## Computed work function and surface energy across films with (110) faces

The following table gives work function and surface energy for each of 14 films with (110) faces, as calculated at the PBE level in VASP.

| crystal | crystal structure | film | work function (eV) | surface energy (J/m²) |
|---|---|---|---|---|
| FeH4Cl2O2(110) | C2/m | 17.3 Å | 4.2 | 0.09 |
| TaTe4(110) | P4/mcc | 9.4 Å | 4.1 | 0.13 |
| AlGeAsSe(110) | P4/mmm | 5.5 Å | 4.5 | 0.16 |
| InBi(110) | zinc blende | 19.3 Å | 4.1 | 0.25 |
| YCu(110) | CsCl type | 12.3 Å | 3.3 | 1.06 |
| ZnO(110) | rock salt | 10.7 Å | 5.1 | 1.38 |
| ZrTiC2(110) | P4/mmm | 20.5 Å | 4.0 | 1.42 |
| NiCu3(110) | Pmmm | 6.2 Å | 4.8 | 1.44 |
| Ta2NbC3(110) | I4/mmm | 9.0 Å | 3.5 | 1.52 |
| TiNbRu2(110) | P4/mmm | 8.7 Å | 4.4 | 2.25 |
| FeCo(110) | CsCl type | 16.1 Å | 4.8 | 2.27 |
| Ti2N(110) | I4_1/amd | 7.3 Å | 3.3 | 2.70 |
| WMo3(110) | P4/mmm | 9.0 Å | 4.6 | 2.93 |
| TiRe2Mo(110) | Heusler | 8.8 Å | 4.7 | 2.99 |

At the upper end of the surface energy column stands TiRe2Mo(110) with 2.99 J/m². At the lower end stands FeH4Cl2O2(110) with 0.09 J/m². The surface energy does not follow the work function in any evident way for this set of crystals. Crystals that contain titanium, of which there are 4, show a mean surface energy of 2.34 J/m², while the other crystals average 1.12 J/m².